### Films that contain lanthanum: ionisation energy, electron affinity, surface energy and band gap

This memo reports ionisation energy, electron affinity, surface energy and band gap for 12 films that contain lanthanum. All values come from r2SCAN calculations in the unnamed code.

<table>
<tr><th>crystal</th><th>crystal structure</th><th>film</th><th>ionisation energy (eV)</th><th>electron affinity (eV)</th><th>surface energy (J/m²)</th><th>band gap (eV)</th></tr>
<tr><td>LaH3(110)</td><td>Fm-3m</td><td>9.7 Å</td><td>2.5</td><td>1.505</td><td>0.85</td><td>1.033</td></tr>
<tr><td>LaCoSi(100)</td><td>P4/nmm</td><td>4.0 Å</td><td>3.0</td><td>2.620</td><td>1.27</td><td>0.389</td></tr>
<tr><td>LaAs(001)</td><td>rock salt</td><td>9.2 Å</td><td>3.8</td><td>3.638</td><td>0.63</td><td>0.158</td></tr>
<tr><td>LaSO(110)</td><td>Cmce</td><td>10.7 Å</td><td>3.8</td><td>1.634</td><td>0.97</td><td>2.175</td></tr>
<tr><td>LaZnPO(100)</td><td>P4/nmm</td><td>8.0 Å</td><td>4.0</td><td>2.432</td><td>0.97</td><td>1.570</td></tr>
<tr><td>LaHS(100)</td><td>P4/nmm</td><td>12.2 Å</td><td>4.0</td><td>2.880</td><td>1.02</td><td>1.126</td></tr>
<tr><td>LaBiTe2O(110)</td><td>P4/nmm</td><td>8.5 Å</td><td>4.5</td><td>3.954</td><td>0.43</td><td>0.587</td></tr>
<tr><td>LaTaO4(100)</td><td>I-4m2</td><td>10.0 Å</td><td>5.7</td><td>2.855</td><td>0.65</td><td>2.823</td></tr>
<tr><td>La2MgMnO6(11-20)</td><td>R-3</td><td>8.2 Å</td><td>6.0</td><td>4.179</td><td>1.33</td><td>1.820</td></tr>
<tr><td>LaClO(100)</td><td>P4/nmm</td><td>8.3 Å</td><td>6.0</td><td>1.276</td><td>0.74</td><td>4.726</td></tr>
<tr><td>LaTaSiGeO8(100)</td><td>I-4m2</td><td>10.4 Å</td><td>7.1</td><td>4.100</td><td>0.69</td><td>3.038</td></tr>
<tr><td>LaTaSi2O8(100)</td><td>I-4m2</td><td>6.9 Å</td><td>7.4</td><td>3.873</td><td>0.58</td><td>3.554</td></tr>
</table>

Crystals with a higher ionisation energy mostly have a larger band gap as well. LaBiTe2O(110) and LaSO(110) go the other way. LaBiTe2O(110) has the higher ionisation energy, 4.5 eV against 3.8 eV, and still its band gap is smaller, 0.587 eV against 2.175 eV. LaClO(100) tops the table in band gap with 4.726 eV. LaAs(001) sits at the bottom with 0.158 eV. For the 8 crystals that contain oxygen, the band gap averages 2.537 eV. The rest average 0.676 eV.